# Calculated density, formation energy and mean nearest-neighbour distance of crystals that contain tin

The table below lists the density, formation energy and mean nearest-neighbour distance of 7 crystals that contain tin, calculated with LDA in SIESTA.

| crystal | structure | density (g/cm³) | formation energy (eV/atom) | mean nearest-neighbour distance (Å) |
|---|---|---|---|---|
| Ta3Ge2Sn3C4 | P3m1 | 8.617 | 0.554 | 2.187 |
| Ge2Sn3C | P3m1 | 5.935 | 0.512 | 2.413 |
| Si10GeSn | Cm | 3.088 | 0.040 | 2.367 |
| Sn5Bi3 | R3m | 8.587 | 0.018 | 3.086 |
| CuAuSn | I4/mmm | 12.063 | −0.074 | 2.646 |
| Cu2PdSn | Heusler | 10.370 | −0.117 | 2.636 |
| GeSnBi2S5 | R3m | 5.991 | −0.439 | 2.701 |

Among these crystals, the highest formation energy belongs to Ta3Ge2Sn3C4, at 0.554 eV/atom, and the lowest to GeSnBi2S5, at −0.439 eV/atom. Where the formation energy is higher, the mean nearest-neighbour distance is in most cases smaller. One case against the tendency: Sn5Bi3, with a higher formation energy than Cu2PdSn (0.018 eV/atom against −0.117 eV/atom), has a mean nearest-neighbour distance of 3.086 Å, which is larger than the 2.636 Å of Cu2PdSn.